The table lists the maximum shift of a host atom and density of states near the Fermi level of 13 point defects in crystals that contain magnesium, calculated with PBEsol in VASP.

\begin{tabular}{lrrrr}
\hline
crystal & crystal structure & defect & max. shift of a host atom (Å) & DOS within 0.4 eV of the Fermi level (states/eV per atom) \\
\hline
MgCdAg2 & Heusler & Mg-on-Cd antisite, cell of 32 atoms & 0.03 & 0.28 \\
Mg3AlPt2 & Fd-3m & Mg vacancy, cell of 23 atoms & 0.09 & 0.38 \\
MgSnSb2 & R3m & Cu interstitial, cell of 29 atoms & 2.81 & 0.24 \\
MgCuSn & half-Heusler & Mg vacancy, cell of 23 atoms & 0.04 & 0.39 \\
MgAl2 & cubic Laves & Al-on-Mg antisite, cell of 48 atoms & 0.03 & 0.39 \\
NaMg4Sc & F-43m & C interstitial, cell of 25 atoms & 0.61 & 0.75 \\
MgCu4Sn & F-43m & Mg-on-Sn antisite, cell of 24 atoms & 0.04 & 0.33 \\
CaMgNi4 & F-43m & B interstitial, cell of 25 atoms & 0.45 & 0.80 \\
MgSnS2 & Pmmm & S vacancy (next to 6 Mg), cell of 23 atoms & 1.05 & 0.10 \\
Mg3Cu8Pd & P-4m2 & Cu vacancy (12-fold site), cell of 23 atoms & 0.07 & 0.35 \\
MgCuSi & P-62m & Mg-on-Si antisite (next to 3 Cu and 6 Mg), cell of 27 atoms & 0.18 & 0.35 \\
MgAu & CsCl type & Au vacancy, cell of 31 atoms & 0.03 & 0.28 \\
MgAl2Cu & Cmcm & Cu vacancy, cell of 31 atoms & 0.11 & 0.29 \\
\hline
\end{tabular}

Sorting by the maximum shift of a host atom gives no recognizable order in the density of states near the Fermi level. The 4 crystals that contain tin have a mean maximum shift of a host atom of 0.98 Å, the others one of 0.18 Å.